This table contains band gaps of 13 crystals of space group I-4m2, computed at the revPBE level with Quantum ESPRESSO. The geometries used here were obtained from an earlier relaxation with PBEsol. The mean atomic mass is derived from the chemical formula rather than from the calculations.

| crystal | band gap (eV) | mean atomic mass (u) |
|---|---|---|
| Si3GeC2 | 0.000 | 30.2 |
| ZrTiO4 | 2.310 | 33.8 |
| ZrTiS4 | 0.000 | 44.6 |
| Hf2TiSiO8 | 3.882 | 46.7 |
| Hf2SiGeO8 | 5.083 | 48.8 |
| ZrHf2SiO8 | 4.376 | 50.4 |
| AlGa2AsP2 | 1.512 | 50.5 |
| Hf2SiSnO8 | 3.699 | 52.6 |
| Al3Sb2P | 0.894 | 59.2 |
| Hf2SiPbO8 | 2.215 | 60.0 |
| ZrTiSe4 | 0.000 | 75.8 |
| MgCd4Te3Se2 | 0.920 | 101.5 |
| GePb3C2 | 0.000 | 119.7 |

The band gap and the mean atomic mass do not appear to be related in any clear way here. Calculations of this kind do not establish that every one of these crystals can be made. Some of them exist only on paper.